The table holds calculated mean nearest-neighbour distances of 9 crystals of space group P-4m2. Method: MACE-MPA-0. Program: MACE 0.3.16. The column for mean atomic mass is not a result of the calculations. It is taken from the formula.

```
crystal           mean nearest-neighbour distance (Å)  mean atomic mass (u)
TiSiC2                                         1.9533                    25
Hf3VO8                                         2.0284                    60
Ba2Sr2HfTi2NbO12                               2.1710                    50
CdCuS2                                         2.3573                    60
TlCuS2                                         2.3990                    83
Fe3Co2Ni7                                      2.4987                    58
Fe3Co2Pd7                                      2.6885                    86
Fe3Co2Pt7                                      2.6936                   138
La2MnCoSn2                                     2.8785                   105
```

La2MnCoSn2 has the largest mean nearest-neighbour distance in the table, 2.8785 Å. The smallest mean nearest-neighbour distance belongs to TiSiC2, with 1.9533 Å. A larger mean nearest-neighbour distance mostly goes with a higher mean atomic mass.

Compare Fe3Co2Ni7 and Hf3VO8. For Fe3Co2Ni7, the mean nearest-neighbour distance is 2.4987 Å, for Hf3VO8 it is 2.0284 Å. So the mean nearest-neighbour distance of Fe3Co2Ni7 is larger. But the mean atomic mass of Fe3Co2Ni7, 58 u, is lower than that of Hf3VO8, 60 u. Going down the group, the mean nearest-neighbour distance rises steadily: Fe3Co2Ni7 2.4987 Å, Fe3Co2Pd7 2.6885 Å, Fe3Co2Pt7 2.6936 Å.